For 11 point defects in crystals that contain germanium, the maximum atomic spin moment and gap between filled and empty levels were calculated with HSE06, using VASP, and are collected in the table below. All crystal structures had first been relaxed with PBEsol, and the calculations start from these.

```
crystal     crystal structure                                                                 defect  max. spin moment of an atom (μB)  gap between filled and empty levels (eV)
SiGe3Sn2                 P3m1                             Sn vacancy (site 1 of 4), cell of 35 atoms                              0.00                                      0.00
HfGe5N8                   I-4                    N vacancy (next to 2 Ge and 1 Hf), cell of 27 atoms                              0.15                                      0.73
GeC                      P3m1                             Ge vacancy (site 4 of 5), cell of 29 atoms                              0.47                                      0.72
MgGeO3                     Cm                                                                 25% Cu                              0.75                                      2.00
Si2GeSn3N8                 C2                             Sn vacancy (site 2 of 2), cell of 27 atoms                              0.59                                      0.82
GeSn3O8                  Immm                             Sn vacancy (site 2 of 2), cell of 23 atoms                              0.56                                      0.25
Si3GeO8                  C2/m                                                                12.5% N                              0.60                                      2.51
TiGeO4                 I4_1/a                                           Ge vacancy, cell of 23 atoms                              0.71                                      1.60
GeSnO4                   Cmmm                                           Sn vacancy, cell of 23 atoms                              0.52                                      0.00
Si3Ge                  Pmn2_1  Ge vacancy, +1.5% biaxial strain in the (001) plane, cell of 31 atoms                              0.00                                      0.00
Ge2SiN4                 I-42d                                           Ge vacancy, cell of 27 atoms                              0.55                                      1.38
```

Crystals with a larger maximum atomic spin moment tend to have a larger gap between filled and empty levels as well, though not without exception. An exception can be seen in the Sn vacancy in GeSn3O8 and the N vacancy in HfGe5N8. With a maximum atomic spin moment of 0.56 μB against 0.15 μB, the Sn vacancy in GeSn3O8 has the larger maximum atomic spin moment, and still its gap between filled and empty levels is smaller: 0.25 eV against 0.73 eV for the N vacancy in HfGe5N8. A mean maximum atomic spin moment of 0.63 μB is found for the 5 crystals that contain oxygen, against 0.29 μB for the remaining ones. The Sn vacancy in GeSn3O8 and the Ge vacancy in Ge2SiN4 have nearly the same maximum atomic spin moment (0.56 μB and 0.55 μB), but clearly different values of gap between filled and empty levels: 0.25 eV and 1.38 eV.